## Computed distance to the site's neighbours and change in volume per atom of point defects in crystals that contain molybdenum

For 16 point defects in crystals that contain molybdenum, the distance to the site's neighbours and change in volume per atom were calculated with rVV10 in the unnamed code. The results are given below.

| crystal | crystal structure | defect | mean distance to neighbours (Å) | change in volume (%) |
|---|---|---|---|---|
| WMoSe4 | P-6m2 | N-doped, cell of 24 atoms | 2.0095 | -1.4 |
| ZrMoSe4 | P-6m2 | P-doped, cell of 24 atoms | 2.5577 | -1.3 |
| MoTeS | P3m1 | 8.33% N | 2.0602 | -1.2 |
| W2Mo2Te7Se | Pm | Bi-doped, cell of 24 atoms | 2.8918 | -0.6 |
| WMo3Te7Se | P3m1 | 4.76% Sb | 2.8109 | -0.5 |
| ReMo3Te8 | Pmm2 | 3.12% Sb | 2.8051 | -0.5 |
| TiWMo2Te8 | Imm2 | Bi-doped, cell of 24 atoms | 3.0142 | 0.2 |
| MoSe2 | P6_3/mmc | Ni-doped, cell of 24 atoms | 2.5111 | 0.3 |
| W3MoS8 | P-6m2 | As-doped, cell of 36 atoms | 2.5748 | 0.3 |
| WMo3S8 | P-6m2 | Br-doped, cell of 36 atoms | 2.7005 | 0.6 |
| WMoTe2S2 | P-6m2 | Br-doped, −1.6% biaxial strain in the (0001) plane, cell of 24 atoms | 2.7053 | 0.9 |
| NbMoS4 | P-6m2 | 2.78% Sb | 3.0152 | 1.3 |
| WMo3Te6Se2 | P3m1 | 16.7% Al | 2.6970 | 1.3 |
| MoS2 | P6_3/mmc | Sb-doped, cell of 24 atoms | 2.5729 | 4.1 |
| MoO3 | Pnma | 8.33% Ge | 2.1988 | 4.8 |
| Mo2Te2SeS | Cm | 25% In | 2.8222 | 5.3 |

No consistent trend links the change in volume per atom to the distance to the site's neighbours across these crystals.